**Crystals that contain silver and their maximum atomic spin moment, mean nearest-neighbour distance and density**

For 9 crystals that contain silver, the table gives maximum atomic spin moment, mean nearest-neighbour distance and density. The values come from LDA calculations run in GPAW 26.7.0. The column of mean atomic mass is taken from the formulas alone.

```
crystal,max. spin moment of an atom (μB),mean atomic mass (u),mean nearest-neighbour distance (Å),density (g/cm³)
NiAg (WC type),0.121,83.28,2.6404,10.55
Co4Cu3Ag (P-6m2),1.484,66.78,2.4439,9.89
Co2CuAg (Pmm2),1.585,72.32,2.4677,10.08
CoAg (NiAs type),1.616,83.40,2.6396,10.46
Co4CuAg3 (P-6m2),1.621,77.86,2.5306,10.25
VGaAg2Te4 (I-4),1.720,105.85,2.6029,6.19
GaFeAg2Te4 (I-4),2.540,106.46,2.5406,6.46
CrAgTeSe (R3m),2.680,91.61,2.5754,7.09
MnNiAg2 (P4/mmm),3.563,82.34,2.6288,9.83
```

Crystals with a larger maximum atomic spin moment mostly have a lower density. Compare MnNiAg2 with VGaAg2Te4. MnNiAg2 has the larger maximum atomic spin moment, 3.563 μB against 1.720 μB, and still its density of 9.83 g/cm³ is higher than the 6.19 g/cm³ of VGaAg2Te4. Maximum atomic spin moment ranges from 0.121 μB for NiAg up to 3.563 μB for MnNiAg2. With LDA, calculated volumes usually come out slightly small, so the densities are slightly high.